Computed density, minimum direct gap and mean nearest-neighbour distance for a set of crystals that contain gallium

This table collects the calculated density, minimum direct gap and mean nearest-neighbour distance of 11 crystals that contain gallium. VASP serves for all calculations, which use PBEsol.

```
crystal     structure  density (g/cm³)  minimum direct gap (eV)  mean nearest-neighbour distance (Å)
Al2GaB3N6          Cm             4.04                      4.1                               1.6672
Ga3P2N             Cc             4.73                      1.1                               2.0955
Li2AlGaO4        C2/m             4.28                      5.0                               1.9764
MgScGaO4         Imma             4.31                      3.3                               2.0074
ScGaB2N4           Cm             4.43                      2.1                               1.6808
Al5GaSb6           Cm             4.43                      0.8                               2.6637
YGa2In3N6        Amm2             7.59                      0.4                               2.1369
Ga3In3AsP5       P3m1             4.68                      0.6                               2.4183
GaInTeS        Pmn2_1             5.70                      1.0                               2.5904
Al2GaInN4       I-42m             5.18                      1.9                               1.9439
Ga3In2P5           C2             4.47                      1.2                               2.3939
```

The minimum direct gap and the density run in opposite directions: where the minimum direct gap is larger, the density is usually lower. The trend does not hold for Al2GaInN4 and Al5GaSb6. Although the minimum direct gap of Al2GaInN4 is larger (1.9 eV against 0.8 eV), its density is higher (5.18 g/cm³ against 4.43 g/cm³). The 5 crystals that contain indium have a mean density of 5.52 g/cm³, and the remaining ones a mean density of 4.37 g/cm³. YGa2In3N6 has the highest density in the table (7.59 g/cm³), and Al2GaB3N6 has the lowest density (4.04 g/cm³).